We report the lattice parameter b, density and lattice parameter c of 9 crystals of space group C222 that contain oxygen. The values were obtained from PET-OMat-S+D3(BJ) calculations in UPET 0.3.1. The mean atomic mass in the table is not a result of the calculations. It follows directly from the chemical formula.

\begin{tabular}{lrrrr}
\hline
crystal & mean atomic mass (u) & b (Å) & density (g/cm³) & c (Å) \\
\hline
ZrHf3O8 & 62.89 & 10.56 & 7.42 & 5.656 \\
ZrHf2TiO8 & 52.01 & 10.35 & 6.42 & 5.591 \\
ZrSi2O6 & 27.04 & 9.94 & 2.61 & 6.033 \\
ZrTi3O8 & 30.23 & 9.90 & 4.11 & 5.448 \\
HfSi2O6 & 36.74 & 9.86 & 3.59 & 6.007 \\
Si2SnO6 & 30.10 & 9.49 & 3.08 & 5.891 \\
TiSi2O6 & 22.23 & 9.45 & 2.34 & 5.844 \\
Si2GeO6 & 24.98 & 9.03 & 2.82 & 5.690 \\
Ge2CO6 & 28.14 & 8.53 & 3.54 & 5.554 \\
\hline
\end{tabular}

Of all crystals listed, ZrHf3O8 has the largest lattice parameter b (10.56 Å), while Ge2CO6 has the smallest lattice parameter b (8.53 Å). A larger lattice parameter b generally goes with a higher mean atomic mass, although not in every case. A departure from this pattern appears for ZrSi2O6 and HfSi2O6. The lattice parameter b is larger for ZrSi2O6 (9.94 Å) than for HfSi2O6 (9.86 Å), yet the mean atomic mass is lower for ZrSi2O6 (27.04 u) than for HfSi2O6 (36.74 u). A further exception is found for TiSi2O6 relative to Ge2CO6. Its lattice parameter b of 9.45 Å is larger than the value of 8.53 Å for Ge2CO6. Its mean atomic mass, however, is lower, at 22.23 u compared with 28.14 u. A mean lattice parameter b of 10.19 Å is found for the 4 crystals that contain zirconium, while the other crystals average 9.27 Å. Along TiSi2O6 9.45 Å, ZrSi2O6 9.94 Å, HfSi2O6 9.86 Å, where only one element changes down a group, the lattice parameter b goes up at some steps and down at others.